Elastic constant C44, elastic constant C12, volume per atom and maximum zone-centre phonon frequency without LO shift of crystals that contain aluminium

The numbers in this table are calculated, not measured: elastic constant C44, elastic constant C12, volume per atom and maximum zone-centre phonon frequency without LO shift for 14 crystals that contain aluminium, from PBE runs in CP2K. Volumes from PBE usually come out slightly larger than measured, which makes the densities slightly too low.

| crystal | C44 (GPa) | C12 (GPa) | volume per atom (Å³) | max. phonon at Γ, no LO shift (cm⁻¹) |
|---|---|---|---|---|
| AlAs (rock salt) | 23.9 | 42 | 18.73 | 174.76 |
| TaMnAlRh (F-43m) | 117.8 | 138 | 14.13 | 303.32 |
| Al4CuPt (P4/mmm) | 45.3 | 69 | 17.16 | 312.26 |
| NbAlFe2 (Heusler) | 126.0 | 125 | 12.99 | 330.15 |
| TiAl3 (Cu3Au type) | 76.5 | 66 | 15.75 | 342.76 |
| AlAs (wurtzite) | 32.7 | 43 | 23.59 | 349.96 |
| Al3Mo (I4/mmm) | 89.0 | 174 | 15.24 | 366.27 |
| Al4AsP3 (P-43m) | 59.5 | 57 | 21.56 | 418.26 |
| LiAlS2 (P3m1) | 12.6 | 37 | 20.19 | 557.59 |
| Al3RhN (Pm-3m) | 69.5 | 149 | 12.35 | 573.01 |
| Al4PN3 (P-43m) | 116.0 | 109 | 12.83 | 581.51 |
| Y2ScAlN4 (P-42m) | 53.8 | 109 | 15.30 | 593.67 |
| AlInCdO4 (R3m) | 26.2 | 105 | 12.80 | 652.33 |
| Al4AsP2N (R3m) | 40.5 | 72 | 18.81 | 662.41 |

Of all crystals in the table, Al4AsP2N has the highest maximum zone-centre phonon frequency without LO shift (662.41 cm⁻¹) and AlAs (rock salt) the lowest maximum zone-centre phonon frequency without LO shift (174.76 cm⁻¹). We see no clear connection between maximum zone-centre phonon frequency without LO shift and elastic constant C44 for these crystals. Al3RhN and Al4PN3 have nearly the same maximum zone-centre phonon frequency without LO shift (573.01 cm⁻¹ and 581.51 cm⁻¹) but clearly different elastic constants C44: 69.5 GPa and 116.0 GPa. Among the crystals, 4 contain nitrogen. Their mean maximum zone-centre phonon frequency without LO shift is 602.65 cm⁻¹, against 380.77 cm⁻¹ for the remaining ones.